Listed here are the band gap and net spin moment per atom of 8 single layers. Each value was computed with HSE06 in the unnamed code. The structures were not relaxed with the method used here. They were relaxed with rVV10 first.

| crystal | band gap (eV) | net moment per atom (μB) |
|---|---|---|
| TiGaCl6 | 2.16 | 0.125 |
| MnCl3 | 1.97 | 1.000 |
| MnCrAl2Cl4O4 | 1.91 | 0.583 |
| MnFeH4O4 | 1.67 | 0.900 |
| CrTe2 | 0.00 | 0.816 |
| CrGa2S4 | 0.00 | 0.566 |
| CrSe2 | 0.00 | 0.775 |
| TiVP2Te6 | 0.00 | 0.332 |

Knowing the net spin moment per atom of a crystal here says little about its band gap. The net spin moment per atom ranges from 0.125 μB for TiGaCl6 to 1.000 μB for MnCl3. Averaged over the 3 crystals that contain manganese, the net spin moment per atom is 0.828 μB. For the others it is 0.523 μB.